**Mean nearest-neighbour distance and lattice parameter b of crystals of space group Ibam**

Here we compare 10 crystals of space group Ibam. For each, the table gives the mean nearest-neighbour distance and lattice parameter b. These were calculated with PET-MAD-S 1.6+D3(BJ), using UPET.

| crystal | mean nearest-neighbour distance (Å) | b (Å) |
|---|---|---|
| Ba2ZnSb2 | 3.00 | 14.131 |
| Ba2ZnAs2 | 2.84 | 13.414 |
| Ba2ZnBi2 | 3.06 | 14.429 |
| Sr2SCl2 | 2.85 | 10.749 |
| SnSe2 | 2.55 | 9.385 |
| BeBr2 | 2.19 | 10.298 |
| SiSe2 | 2.28 | 9.800 |
| GeSe2 | 2.37 | 9.277 |
| SiS2 | 2.13 | 9.815 |
| Sr2SeCl2 | 2.90 | 10.649 |

Crystals with a larger mean nearest-neighbour distance mostly have a larger lattice parameter b as well. This is a tendency, not a strict rule. SnSe2 and BeBr2 do not fit the tendency. SnSe2 has a larger mean nearest-neighbour distance (2.55 Å, against 2.19 Å for BeBr2). Its lattice parameter b is smaller all the same (9.385 Å, against 10.298 Å). Down one group, in the series Ba2ZnAs2 13.414 Å, Ba2ZnSb2 14.131 Å, Ba2ZnBi2 14.429 Å, the lattice parameter b increases steadily.